In the table that follows, 11 crystals with the rock-salt structure are listed together with their net spin moments per atom, as calculated with LDA in FLEUR. The geometries had been obtained in advance by relaxation with PBE. No calculation enters the mean atomic mass, which is fixed by the formula of each crystal.

\begin{tabular}{lrr}
\hline
crystal & mean atomic mass (u) & net moment per atom (μB) \\
\hline
ErSb & 144.5 & 1.317 \\
EuS & 92.0 & 3.460 \\
GdN & 85.6 & 3.500 \\
NdN & 79.1 & 1.488 \\
MnSe & 67.0 & 0.000 \\
MnS & 43.5 & 2.127 \\
FeSi & 42.0 & 0.518 \\
CoO & 37.5 & 1.340 \\
NiO & 37.3 & 0.000 \\
FeO & 35.9 & 1.990 \\
MnO & 35.5 & 2.273 \\
\hline
\end{tabular}

In the series MnO 2.273 μB, MnS 2.127 μB, MnSe 0.000 μB, in which a single element is replaced by the next one down its group, the net spin moment per atom falls at each step. For these crystals, knowledge of the mean atomic mass gives no clear indication of the net spin moment per atom.